# Calculated minimum optical phonon frequency, density and Young's modulus for crystals that contain tantalum

I ran PBE calculations in GPAW for 13 crystals that contain tantalum and collected their minimum optical phonon frequency, density and Young's modulus in the table below. The column with the mean atomic mass comes from the formula alone.

| crystal | mean atomic mass (u) | min. optical phonon at Γ (cm⁻¹) | density (g/cm³) | Young's modulus (GPa) |
|---|---|---|---|---|
| KTaAg2S4 (I-42m) | 71 | 29.1 | 4.5 | 19.70 |
| Ta3Si4Ge2 (C222) | 89 | 92.8 | 9.7 | 308.06 |
| TaCo2Ag (P4/mmm) | 102 | 96.6 | 12.3 | 252.96 |
| TaWC2 (P4/mmm) | 97 | 113.4 | 14.9 | 512.76 |
| Ta3NbC4 (P4/mmm) | 85 | 115.2 | 12.7 | 559.19 |
| BaTaO3 (cubic perovskite) | 73 | 116.0 | 8.7 | 239.27 |
| TaIr3 (Cu3Au type) | 189 | 123.8 | 20.9 | 516.80 |
| TaW2Mo (P4/mmm) | 161 | 144.5 | 16.2 | 309.99 |
| TaNbC (P3m1) | 95 | 145.1 | 11.3 | 325.40 |
| TaAlRu2 (Heusler) | 103 | 169.1 | 11.5 | 336.16 |
| TaVP2 (Imm2) | 73 | 174.0 | 8.3 | 280.30 |
| TaNbP2 (P-6m2) | 84 | 183.0 | 8.7 | 299.22 |
| TaSiC2 (P-4m2) | 58 | 191.2 | 7.7 | 167.46 |

Density and Young's modulus broadly move together. Most crystals with a higher density also have a higher Young's modulus. Not every crystal fits. Compared with Ta3Si4Ge2, TaCo2Ag has a higher density (12.3 g/cm³ versus 9.7 g/cm³) but a lower Young's modulus (252.96 GPa versus 308.06 GPa). The same happens with TaW2Mo and Ta3NbC4. Although TaW2Mo has the higher density (16.2 g/cm³ versus 12.7 g/cm³), its Young's modulus is lower: 309.99 GPa against 559.19 GPa for Ta3NbC4. Of all entries, Ta3NbC4 shows the highest Young's modulus (559.19 GPa), while KTaAg2S4 shows the lowest Young's modulus (19.70 GPa).